The table lists the electron affinity, minimum direct gap and ionisation energy of 19 films with (001) faces, calculated with LDA in Quantum ESPRESSO. All structures were first relaxed with PBE and then used for these calculations.

```json
[
  {"crystal": "GeO2(001)", "crystal structure": "P4_32_12", "film": "9.1 Å", "electron affinity (eV)": 6.6, "minimum direct gap (eV)": 1.80, "ionisation energy (eV)": 8.37},
  {"crystal": "Zr5Se2O8(001)", "crystal structure": "–", "film": "14 Å, Se at the surface", "electron affinity (eV)": 4.8, "minimum direct gap (eV)": 1.60, "ionisation energy (eV)": 6.44},
  {"crystal": "K3Ag2F5(001)", "crystal structure": "–", "film": "14 Å, Ag at the surface", "electron affinity (eV)": 5.1, "minimum direct gap (eV)": 2.41, "ionisation energy (eV)": 6.55},
  {"crystal": "PdTe2(001)", "crystal structure": "Pa-3", "film": "6.6 Å", "electron affinity (eV)": 5.0, "minimum direct gap (eV)": 0.42, "ionisation energy (eV)": 5.14},
  {"crystal": "YN(001)", "crystal structure": "rock salt", "film": "4.9 Å", "electron affinity (eV)": 2.7, "minimum direct gap (eV)": 0.55, "ionisation energy (eV)": 3.27},
  {"crystal": "CO2(001)", "crystal structure": "P4_12_12", "film": "8.5 Å", "electron affinity (eV)": 3.9, "minimum direct gap (eV)": 5.67, "ionisation energy (eV)": 9.44},
  {"crystal": "SiO2(001)", "crystal structure": "P4_12_12", "film": "8.9 Å", "electron affinity (eV)": 4.9, "minimum direct gap (eV)": 3.51, "ionisation energy (eV)": 8.38},
  {"crystal": "Rb2K3F5(001)", "crystal structure": "–", "film": "14 Å, Rb at the surface", "electron affinity (eV)": 0.9, "minimum direct gap (eV)": 5.05, "ionisation energy (eV)": 5.81},
  {"crystal": "ZnS2(001)", "crystal structure": "Pa-3", "film": "12.0 Å", "electron affinity (eV)": 4.2, "minimum direct gap (eV)": 1.71, "ionisation energy (eV)": 5.37},
  {"crystal": "PbTe(001)", "crystal structure": "rock salt", "film": "13.1 Å", "electron affinity (eV)": 3.9, "minimum direct gap (eV)": 1.05, "ionisation energy (eV)": 4.94},
  {"crystal": "Ta3N5(001)", "crystal structure": "Cmcm", "film": "5.2 Å", "electron affinity (eV)": 4.9, "minimum direct gap (eV)": 0.79, "ionisation energy (eV)": 5.62},
  {"crystal": "PbSe(001)", "crystal structure": "rock salt", "film": "18.6 Å", "electron affinity (eV)": 4.1, "minimum direct gap (eV)": 0.78, "ionisation energy (eV)": 4.84},
  {"crystal": "ScAlO3(001)", "crystal structure": "C2/m", "film": "12.8 Å", "electron affinity (eV)": 2.7, "minimum direct gap (eV)": 3.94, "ionisation energy (eV)": 6.43},
  {"crystal": "PbSeO3(001)", "crystal structure": "P2_1/m", "film": "19.2 Å", "electron affinity (eV)": 3.1, "minimum direct gap (eV)": 2.97, "ionisation energy (eV)": 6.07},
  {"crystal": "YNbO4(001)", "crystal structure": "P2/c", "film": "10.6 Å", "electron affinity (eV)": 4.1, "minimum direct gap (eV)": 3.46, "ionisation energy (eV)": 7.52},
  {"crystal": "KF(001)", "crystal structure": "–", "film": "14 Å, K at the surface", "electron affinity (eV)": 1.1, "minimum direct gap (eV)": 5.30, "ionisation energy (eV)": 6.37},
  {"crystal": "Si4Ge(001)", "crystal structure": "C2/m", "film": "8.3 Å, H-capped", "electron affinity (eV)": 3.8, "minimum direct gap (eV)": 1.51, "ionisation energy (eV)": 5.17},
  {"crystal": "ZrO2(001)", "crystal structure": "–", "film": "14 Å, O at the surface", "electron affinity (eV)": 3.3, "minimum direct gap (eV)": 3.15, "ionisation energy (eV)": 6.28},
  {"crystal": "Li2CO3(001)", "crystal structure": "C2/c", "film": "8.7 Å", "electron affinity (eV)": 1.3, "minimum direct gap (eV)": 5.18, "ionisation energy (eV)": 6.34}
]
```

No crystal in the table exceeds CO2(001) in minimum direct gap, at 5.67 eV, and none falls below PdTe2(001), at 0.42 eV. Ordered by ionisation energy, the crystals fall roughly into the same order of minimum direct gap. One departure from this trend concerns GeO2(001) and Rb2K3F5(001). Although the ionisation energy of GeO2(001) is higher (8.37 eV versus 5.81 eV), its minimum direct gap is smaller (1.80 eV versus 5.05 eV). Zr5Se2O8(001) and PbSeO3(001) also break the trend: the ionisation energy of Zr5Se2O8(001) is higher, at 6.44 eV compared with 6.07 eV, yet its minimum direct gap is smaller, at 1.60 eV compared with 2.97 eV. The 3 crystals that contain fluorine have a mean minimum direct gap of 4.25 eV, the others one of 2.38 eV.